For this table we took 7 crystals of space group I-42m that contain selenium and ran r2SCAN calculations in VASP to get their mean nearest-neighbour distance, band gap and density. We did not compute the mean atomic mass. We just read it off the chemical formula.

| crystal | mean nearest-neighbour distance (Å) | mean atomic mass (u) | band gap (eV) | density (g/cm³) |
|---|---|---|---|---|
| HfZnCu2Se4 | 2.443 | 86 | 1.19 | 6.222 |
| BeCu2SnSe4 | 2.340 | 71 | 0.00 | 5.503 |
| Cu3AsSe4 | 2.393 | 73 | 0.00 | 5.636 |
| AlInTl2Se4 | 2.673 | 108 | 1.05 | 6.471 |
| InCd2AgSe4 | 2.625 | 95 | 0.65 | 5.561 |
| GaInTl2Se4 | 2.692 | 114 | 0.97 | 6.785 |
| CoCu2GeSe4 | 2.394 | 72 | 0.00 | 5.591 |

We grouped together the 3 crystals that contain indium. Their band gap averaged 0.89 eV, while the other crystals averaged 0.30 eV. There was a rough trend: a larger band gap tended to come with a higher mean atomic mass. One exception was HfZnCu2Se4 against GaInTl2Se4. HfZnCu2Se4 had the larger band gap (1.19 eV against 0.97 eV), yet its mean atomic mass was lower, 86 u against 114 u.